## Crystals that contain erbium: Young's modulus and elastic constant C11

Calculations with MACE-MPA-0, performed in MACE 0.3.16, provide the Young's modulus and elastic constant C11 of the 17 crystals that contain erbium gathered in the following table.

```
crystal	structure	Young's modulus (GPa)	C11 (GPa)
ErTlTeSe	R3m	49.9	62.6
CsErSe4	P4/nbm	45.5	65.0
Er2ZnSi	P4/mmm	41.3	80.8
ErAlAu	half-Heusler	52.5	94.4
ErAl2	cubic Laves	142.3	162.1
ErBi2ClO4	P4/mmm	80.4	165.5
ErCoAgB2	I-4m2	77.0	200.6
ErNiCuSi2	I-4m2	170.3	202.3
ErNi4Ag	F-43m	168.6	217.1
ErNiRuSi2	I-4m2	177.0	219.8
ErCo4Si	P-6m2	163.7	222.4
ErFeNiSi2	I-4m2	190.7	231.2
ErCoAuB2	I-4m2	200.4	239.2
ErCoCuB2	I-4m2	222.5	279.2
ErTaO4	I-4m2	134.4	310.4
ErNbO2	R-3m	285.0	384.4
ErNbC2	R-3m	339.5	409.6
```

In most cases, a crystal with a higher elastic constant C11 than another also has a higher Young's modulus. Among the departures from this tendency is ErTaO4. Its elastic constant C11 of 310.4 GPa exceeds the 219.8 GPa of ErNiRuSi2, whereas its Young's modulus (134.4 GPa) is lower than the 177.0 GPa found for ErNiRuSi2. The highest Young's modulus in the table belongs to ErNbC2 (339.5 GPa), and the lowest to Er2ZnSi (41.3 GPa).

The calculations leave open whether all of these crystals can be made. Several exist, so far, only on paper.